**Computed mean nearest-neighbour distance and formation energy in crystals of space group R-3**

The values in this table were calculated, not taken from elsewhere: mean nearest-neighbour distance and formation energy for 8 crystals of space group R-3, from MACE-MPA-0 runs in MACE.

| crystal | mean nearest-neighbour distance (Å) | formation energy (eV/atom) |
|---|---|---|
| ScCu3S3 | 2.34 | -0.7852 |
| Sr2Zr7O16 | 2.15 | -3.4803 |
| La2TeO6 | 2.04 | -2.6209 |
| Li16Ta2N8O | 2.03 | -0.9709 |
| CaTiO3 | 1.97 | -3.2762 |
| LiAsO3 | 1.89 | -1.7198 |
| InCuC2O6 | 1.49 | -1.3726 |
| MgCdC2O6 | 1.48 | -1.8742 |

Across these crystals, knowing the mean nearest-neighbour distance told little about the formation energy. La2TeO6 and Li16Ta2N8O had nearly the same mean nearest-neighbour distance (2.04 Å and 2.03 Å) but clearly different formation energy: -2.6209 eV/atom against -0.9709 eV/atom. The calculations did not establish that every crystal here can be made. Several are known only on paper.